Table of mean nearest-neighbour distance and density for crystals of space group R32

For 17 crystals of space group R32, the mean nearest-neighbour distance and density were calculated with r2SCAN in the unnamed code. The results are listed in the table below. The mean atomic mass follows from the formula of each crystal and therefore does not depend on the calculations.

```
crystal,mean nearest-neighbour distance (Å),density (g/cm³),mean atomic mass (u)
SrHfAl2O6,1.9548,6.8,41.6
InFeO3,2.0358,6.4,43.7
Ni3S2,2.2367,6.1,48.0
LiTa2CuO6,1.9799,8.1,52.8
Al5W,2.7127,5.8,53.1
LaTi2BiO6,2.0899,7.3,54.0
NaLiBi2O6,2.0768,7.2,54.4
Ba6Pd5O15,2.1478,6.7,61.4
LaLuIn2O6,2.1535,7.8,64.0
Ni5Sn,2.5129,9.6,68.7
TaMo2N3,2.1881,11.1,69.1
InCu5,2.5940,9.2,72.1
Ta2VN3,2.1657,12.5,75.8
Ba6Pt5O15,2.1676,8.3,78.4
Ti3Ta3Al2,2.6359,9.1,92.6
In5Sn,3.2788,7.2,115.5
InAu5,2.9095,16.8,183.3
```

No crystal in the table exceeds the density of InAu5, which is 16.8 g/cm³, and none falls below that of Al5W, which is 5.8 g/cm³. There is a general tendency for the density to be higher where the mean atomic mass is higher. In5Sn and Ni5Sn run against this tendency. Although the mean atomic mass of In5Sn is higher, 115.5 u as against 68.7 u, its density (7.2 g/cm³) is lower than that of Ni5Sn (9.6 g/cm³). The lower density of In5Sn despite its heavier atoms follows from its volume per atom of 26.637 Å³, against 11.856 Å³ for Ni5Sn. Density equals mean atomic mass divided by volume per atom, and here the volume ratio exceeds the mass ratio. Likewise, Al5W has a higher mean atomic mass than SrHfAl2O6 (53.1 u versus 41.6 u), while the density of Al5W is lower (5.8 g/cm³ versus 6.8 g/cm³). Although its atoms are heavier on average, Al5W is the less dense of the two. Its atoms take up more room, 15.116 Å³ compared with 10.177 Å³ for SrHfAl2O6. Since density is mean atomic mass over volume per atom, this difference in volume decides the result.